The table below collects the band gaps for 11 crystals that contain zinc, computed with HSE06@PBE in GPAW 26.7.0. Before any of these calculations, the crystal structures had been relaxed with PBEsol, which is another method. Mean atomic mass is different: there is no calculation behind it, just the chemical formula.

```
crystal	structure	band gap (eV)	mean atomic mass (u)
ZnF2	P4_2/mnm	6.1	34.5
Ta2ZnO6	C2	5.8	58.1
Ta2ZnO6	P4_2/mnm	4.8	58.1
ZnSiO3	R-3c	4.5	28.3
Mg3Zn2CdO6	P3m1	3.3	34.3
Zn2SeS	I2_12_12_1	2.8	60.4
Zn2BeCd3S6	P3m1	2.5	55.8
MgZnCdO3	C2/m	2.5	41.7
Zn3CdSe3S	R3m	2.2	72.2
Mg2ZnCd3O6	Cm	2.2	45.6
Mg2ZnCdO4	P4/mmm	1.7	36.3
```

Here the band gap doesn't say much about the mean atomic mass, and the two don't line up in any clear way. On average, the 6 crystals that contain cadmium come to a band gap of 2.4 eV, while the remaining crystals average 4.8 eV.